A comparison of density and longitudinal speed of sound across crystals of three elements

For 8 crystals of three elements, the density and longitudinal speed of sound were calculated with CHGNet 0.3.0 using the chgnet package, and the results are gathered in the following table.

```
crystal                    density (g/cm³)  longitudinal speed of sound (km/s)
FeSbO3 (R3c)                          5.81                               4.113
VIr3O6 (R3)                          10.99                               4.629
MgZn2O3 (P3m1)                        4.54                               5.812
TiWO5 (Pmn2_1)                        5.46                               6.100
CaSnO3 (cubic perovskite)             5.11                               7.399
KNa3H4 (Pm-3m)                        1.48                               5.194
Al3InP4 (P-43m)                       3.03                               5.341
SrRuO3 (cubic perovskite)             6.22                               5.876
```

The longitudinal speed of sound offers little guidance as to the density here, since the two show no clear connection across the table.